# Carbon vacancies in crystals that contain carbon: maximum shift of a host atom, defect formation energy and outward shift of the neighbours

All values in the following table come from MACE-MPA-0 calculations in MACE 0.3.16 and give the maximum shift of a host atom, defect formation energy and outward shift of the neighbours of 11 carbon vacancies in crystals that contain carbon.

```
crystal    crystal structure                                               defect  max. shift of a host atom (Å)  defect formation energy (eV)  mean outward shift of neighbours (Å)
Nb2WSi3C6               P3m1            C vacancy (site 5 of 6), cell of 47 atoms                            0.2                         0.340                                 −0.22
Ti7WC4                   R3m   C vacancy (next to 5 Ti and 1 W), cell of 23 atoms                            0.1                         2.484                                  0.03
ZrHf3CN3                I4mm                          C vacancy, cell of 31 atoms                            0.0                         2.229                                  0.04
ZrTa4C5                 C2/m  C vacancy (next to 5 Ta and 1 Zr), cell of 29 atoms                            0.1                         0.651                                  0.06
HfTi3CN3              P4/mmm                          C vacancy, cell of 31 atoms                            0.1                         1.492                                  0.07
Ti3CN2                P2_1/m                          C vacancy, cell of 23 atoms                            0.1                         1.349                                  0.09
Si3SnPbC3                  –     C vacancy (site 1 of 3), sheet, cell of 31 atoms                            0.6                         2.993                                  0.16
Nb4P3C                  P3m1            C vacancy (site 2 of 2), cell of 47 atoms                            0.2                         1.012                                  0.16
C                       C2/m            C vacancy (site 3 of 4), cell of 31 atoms                            0.3                         3.361                                  0.22
In2TeC                   R3m                          C vacancy, cell of 27 atoms                            0.6                        −2.304                                  0.33
Ge5C                   P-62m                          C vacancy, cell of 35 atoms                            0.5                         0.043                                  0.46
```

There is a general tendency for the outward shift of the neighbours to be larger in crystals whose maximum shift of a host atom is larger, with some exceptions. The tendency does not hold for the C vacancy in Nb2WSi3C6 and the C vacancy in ZrTa4C5. Although the maximum shift of a host atom of the C vacancy in Nb2WSi3C6 is larger (0.2 Å against 0.1 Å), its outward shift of the neighbours is smaller than that of the C vacancy in ZrTa4C5 (−0.22 Å against 0.06 Å). Looking at the outward shift of the neighbours, the values span from −0.22 Å for the C vacancy in Nb2WSi3C6 to 0.46 Å for the C vacancy in Ge5C.